## On the maximum atomic spin moment and density of states near the Fermi level of vanadium-doped crystals

The table lists the maximum atomic spin moment and density of states near the Fermi level of 9 vanadium-doped crystals, calculated with r2SCAN in the unnamed plane-wave code.

```
crystal	crystal structure	defect	max. spin moment of an atom (μB)	DOS within 0.4 eV of the Fermi level (states/eV per atom)
Li2NbOsO6	R-3	V-doped, cell of 40 atoms	1.28	0.14
Cu	fcc	V-doped, cell of 27 atoms	2.12	0.36
Au5Sn	R32	V-doped, cell of 24 atoms	2.80	0.36
IrO2	P4_2/mnm	V-doped, cell of 24 atoms	1.02	0.43
In	I4/mmm	V-doped, cell of 32 atoms	3.16	0.45
ZrCo2Si2	I4/mmm	V-doped, cell of 25 atoms	2.11	0.50
TiPt3	P6_3/mmc	V-doped, cell of 32 atoms	1.76	0.55
CrIr3	Cu3Au type	V-doped, cell of 32 atoms	2.43	0.71
TaCo2	cubic Laves	V-doped, cell of 24 atoms	1.61	0.99
```

Across the table, the maximum atomic spin moment gave no clear indication of the density of states near the Fermi level. At the top of the range in maximum atomic spin moment stood V-doped In with 3.16 μB, and at the bottom V-doped IrO2 with 1.02 μB.